**Sheets that contain germanium, mean nearest-neighbour distance and ionisation energy**

Calculated mean nearest-neighbour distance and ionisation energy for 14 sheets that contain germanium (PBEsol, Quantum ESPRESSO 7.5).

| crystal | mean nearest-neighbour distance (Å) | ionisation energy (eV) |
|---|---|---|
| La2GeBr2 | 3.05 | 4.68 |
| GeSb2Te4 | 2.95 | 4.88 |
| GeSnBi4Te8 | 3.03 | 4.95 |
| GeBi2Te4 | 3.01 | 5.17 |
| GeSnBi4Se8 | 2.84 | 5.42 |
| GeSn3O4 | 2.11 | 5.46 |
| GeP | 2.34 | 5.60 |
| GeO | 2.07 | 5.61 |
| HfGeO3 | 2.01 | 5.80 |
| GeSnBi4S8 | 2.72 | 5.84 |
| CdGeBr6 | 2.53 | 6.92 |
| Ge2CO2 | 1.84 | 7.53 |
| ZnGeCl6 | 2.32 | 7.65 |
| CdGeCl6 | 2.35 | 7.67 |

La2GeBr2 has the largest mean nearest-neighbour distance, at 3.05 Å. Ge2CO2 has the smallest, at 1.84 Å. On the whole, crystals with a larger mean nearest-neighbour distance have a lower ionisation energy, though not without exception.

Against the trend, CdGeCl6 has an ionisation energy of 7.67 eV, higher than the 5.80 eV of HfGeO3, even though its mean nearest-neighbour distance of 2.35 Å is larger than the 2.01 Å of HfGeO3. The same happens with GeSnBi4S8 against GeSn3O4. GeSnBi4S8 shows the larger mean nearest-neighbour distance, 2.72 Å to 2.11 Å, while its ionisation energy of 5.84 eV is higher than the 5.46 eV of GeSn3O4. The mean nearest-neighbour distance hardly differs between GeP (2.34 Å) and CdGeCl6 (2.35 Å), yet the ionisation energy does: 5.60 eV against 7.67 eV.